This table covers 11 films with (001) faces. For each, it gives the work function, net spin moment per atom and density of states near the Fermi level. We calculated them with WC in GPAW. The crystal structures had been relaxed with PBEsol before these calculations.

| crystal | crystal structure | film | work function (eV) | net moment per atom (μB) | DOS within 0.2 eV of the Fermi level (states/eV per atom) |
|---|---|---|---|---|---|
| Co(001) | fcc | 5.2 Å | 3.88 | 1.8 | 1.45 |
| Co3NiPd(001) | – | 8 Å, Ni at the surface | 4.57 | 1.3 | 1.34 |
| Co3Pd2(001) | – | 8 Å, Pd at the surface | 4.49 | 1.2 | 1.16 |
| Co3CuPd(001) | – | 8 Å, Cu at the surface | 4.51 | 1.1 | 1.12 |
| MnSi(001) | P2_13 | 4.5 Å | 4.45 | 1.1 | 0.63 |
| Fe2Si(001) | I4/mmm | 8.8 Å | 4.64 | 1.0 | 1.01 |
| FeB(001) | Pnma | 5.9 Å | 4.82 | 0.8 | 0.60 |
| FeGe(001) | P2_13 | 11.5 Å | 4.48 | 0.6 | 0.98 |
| AlCo2Cu(001) | – | 8 Å, Al at the surface | 4.80 | 0.6 | 1.03 |
| CoNi2H3(001) | – | 11 Å, Co at the surface | 4.93 | 0.3 | 0.71 |
| V4GaS8(001) | F-43m | 9.6 Å | 5.26 | 0.2 | 0.54 |

- The smallest work function belongs to Co(001) (3.88 eV). The largest belongs to V4GaS8(001) (5.26 eV).
- Crystals with a larger work function mostly have a smaller net spin moment per atom.
- Co3NiPd(001) and FeGe(001) go against this trend. Co3NiPd(001) has the larger work function of the two, 4.57 eV against 4.48 eV. Yet its net spin moment per atom is larger: 1.3 μB against 0.6 μB.